The table below lists the effective hole mass and band gap of 7 crystals that contain copper, calculated with optB88-vdW in VASP. The crystal structures had been relaxed with PBEsol before these calculations.

| crystal | hole mass (mₑ) | band gap (eV) |
|---|---|---|
| TaCu3S4 (P-43m) | 0.783 | 1.929 |
| NbCu3S4 (P-43m) | 0.774 | 1.683 |
| VCu3S4 (P-43m) | 0.721 | 1.053 |
| Cu4SiCS6 (C2) | 0.645 | 0.744 |
| Cs2CuBiCl6 (Fm-3m) | 0.472 | 0.950 |
| MgCu2SnS4 (I-4) | 0.296 | 0.380 |
| Zn4In2CuAgSe8 (Amm2) | 0.120 | 0.324 |

TaCu3S4 came out with the largest effective hole mass, 0.783 mₑ, while Zn4In2CuAgSe8 had the smallest effective hole mass, 0.120 mₑ. As a tendency, a larger effective hole mass went with a larger band gap in this table. Cu4SiCS6 and Cs2CuBiCl6 went against the tendency. The effective hole mass was larger for Cu4SiCS6 (0.645 mₑ) than for Cs2CuBiCl6 (0.472 mₑ), while the band gap of Cu4SiCS6 (0.744 eV) was smaller than that of Cs2CuBiCl6 (0.950 eV).